## Point defects in crystals that contain copper: calculated substitution energy and maximum gap near the Fermi level

Using r2SCAN as implemented in the unnamed plane-wave code, we computed the substitution energy and maximum gap near the Fermi level of 16 point defects in crystals that contain copper. The table below summarizes these values.

```
crystal      crystal structure                      defect  substitution energy (eV)  max. gap near the Fermi level (eV)
CuBS2                    I-42d   O-doped, cell of 32 atoms                      −1.6                                1.97
GaCuSiSe4                  I-4  Zn-doped, cell of 35 atoms                       0.6                                1.96
Cu2SiS3                     Cc   B-doped, cell of 36 atoms                       0.9                                1.77
SrYCuSe3                  Cmcm  Zn-doped, cell of 36 atoms                       0.7                                1.44
CdCu2SiS4               Pmn2_1  Se-doped, cell of 32 atoms                       0.4                                1.38
Cu3AsS4                 Pmn2_1  Te-doped, cell of 32 atoms                       1.0                                0.97
ZnCu2GeS4               Pmn2_1   P-doped, cell of 32 atoms                       1.3                                0.84
Cu2O                     Pn-3m  Ga-doped, cell of 24 atoms                       0.2                                0.69
InCuSe2                  P-4m2  Pb-doped, cell of 32 atoms                       1.2                                0.44
Cu2GeTeS2                 Imm2   N-doped, cell of 30 atoms                       2.2                                0.43
InCuTe2                  I-42d  Ag-doped, cell of 32 atoms                       0.0                                0.43
ZnCuAgSnSe4                I-4  Hf-doped, cell of 32 atoms                      −2.4                                0.40
Cu2ZnSnSe4               I-42m  Au-doped, cell of 32 atoms                       0.8                                0.35
Cu2HgSiTe4               I-42m  As-doped, cell of 32 atoms                       0.5                                0.31
GaCuO2                  Pna2_1   S-doped, cell of 32 atoms                       1.7                                0.29
InCu7O4                   C2/m   F-doped, cell of 24 atoms                       0.1                                0.25
```

The substitution energy ranges from −2.4 eV for Hf-doped ZnCuAgSnSe4 up to 2.2 eV for N-doped Cu2GeTeS2. The data give no clear sign that the maximum gap near the Fermi level depends on the substitution energy in this set.

Energies of the neutral defects are given relative to the pure elements, with which atoms are exchanged.